We calculate the elastic constant C44 and mean nearest-neighbour distance of 6 crystals that contain carbon with rVV10, using the unnamed plane-wave code, and collect the results in the table below.

| crystal | structure | C44 (GPa) | mean nearest-neighbour distance (Å) |
|---|---|---|---|
| CSO | R3m | 3 | 1.30 |
| CS2 | rutile | 3 | 1.56 |
| Se2C | rutile | 3 | 1.71 |
| Te2C | Pa-3 | 4 | 1.93 |
| GePbC2 | P-6m2 | 9 | 2.06 |
| Ti2Se2C | I4/mmm | 14 | 2.31 |

In most cases, the crystal with the larger mean nearest-neighbour distance also has the higher elastic constant C44. Of all crystals listed, Ti2Se2C shows the largest mean nearest-neighbour distance, at 2.31 Å, while CSO shows the smallest, at 1.30 Å.